**Calculated change in volume per atom and distance to the site's neighbours of point defects in crystals that contain gallium**

Using Quantum ESPRESSO 7.5 at the PBE level, the change in volume per atom and distance to the site's neighbours were worked out for 18 point defects in crystals that contain gallium, as the table shows.

| crystal | crystal structure | defect | change in volume (%) | mean distance to neighbours (Å) |
|---|---|---|---|---|
| Al5Ga2 | R-3m | 20% Pb | 17.903 | 3.25 |
| Ga6Sb2As3P | Pmm2 | 16.7% Sn | 6.069 | 2.75 |
| GaN | wurtzite | Si-doped, cell of 36 atoms | 4.322 | 2.26 |
| GaInN2 | P3m1 | P-doped, cell of 36 atoms | 3.404 | 2.35 |
| GaAlN2 | Pmc2_1 | Ge-doped, cell of 32 atoms | 1.911 | 1.93 |
| GaIn3O6 | R3 | W-doped, cell of 40 atoms | 1.597 | 2.03 |
| AlGaAsN | P3m1 | 25% Mg | 1.558 | 2.10 |
| GaIn3N4 | Pm | 8.33% Pb | 1.418 | 2.24 |
| TiZnGa2 | P4/mmm | Ag-doped, cell of 32 atoms | 0.981 | 2.82 |
| GaIn2N3 | P3m1 | 25% Cd | 0.357 | 2.22 |
| Nb3Ga | Pm-3n | 25% Al | 0.124 | 2.89 |
| GaMo3 | Pm-3n | Al-doped, cell of 32 atoms | -0.028 | 2.77 |
| Al2GaInO6 | R3 | Si-doped, cell of 40 atoms | -0.192 | 1.83 |
| Ga2SbP | P-4m2 | 25% Sn | -0.287 | 2.62 |
| Al2Ga3InP6 | P3m1 | 16.7% Si | -0.507 | 2.33 |
| GaAs | wurtzite | 25% Fe | -2.733 | 2.43 |
| CaGaN | P4/nmm | Hf-doped, cell of 24 atoms | -3.313 | 2.25 |
| Ga3As2P | P3m1 | C-doped, cell of 24 atoms | -3.876 | 2.07 |

No crystal in the table exceeded the change in volume per atom of Al5Ga2 with 20% Pb, which came to 17.903 %, and none fell below the -3.876 % of C-doped Ga3As2P. There was no obvious pattern connecting the distance to the site's neighbours to the change in volume per atom in this set.